Table of band gaps for 11 crystals of space group P-3m1. The calculations were done in VASP 6.6.1 with G0W0@PBEsol. The structures used here were relaxed with PBE first. The mean atomic mass doesn't depend on the calculations at all. It follows from the formula.

```
crystal,band gap (eV),mean atomic mass (u)
Sc2AlN3,1.443,26.49
Ca2NF,2.496,28.29
Li2GaInO4,3.539,32.80
Sc2GaN3,1.817,33.61
Sc2InN3,2.077,41.13
La2YScO6,3.199,50.77
CsCu3O2,2.450,59.26
K2PtC2,1.347,59.46
TiTl2F6,7.276,63.40
La2O3,5.458,65.16
Cs2PtC2,1.736,96.98
```

The band gap of TiTl2F6 is largest in the table at 7.276 eV, while that of K2PtC2 is smallest at 1.347 eV. Sorting by band gap leaves the mean atomic mass column without any clear trend.